## Results for films that contain selenium: minimum direct gap and electron affinity

Calculations with SCAN, carried out in VASP, gave the minimum direct gap and electron affinity of 6 films that contain selenium shown in the table.

| crystal | crystal structure | film | minimum direct gap (eV) | electron affinity (eV) |
|---|---|---|---|---|
| Sn2PbSe3(001) | – | 9 Å, Sn at the surface | 0.367 | 3.96 |
| Ge2TeSe(11-20) | R3m | 8.2 Å | 0.955 | 4.14 |
| Mg2PbSe3(001) | – | 9 Å, Mg at the surface | 1.170 | 4.37 |
| SnSe(001) | rock salt | 6.0 Å | 0.977 | 3.30 |
| PbSe(001) | rock salt | 18.5 Å | 1.044 | 3.59 |
| Ge2PbSe3(001) | – | 9 Å, Ge at the surface | 0.725 | 4.64 |

The data gave no indication that the electron affinity and the minimum direct gap were related. The minimum direct gap was largest for Mg2PbSe3(001) (1.170 eV) and smallest for Sn2PbSe3(001) (0.367 eV).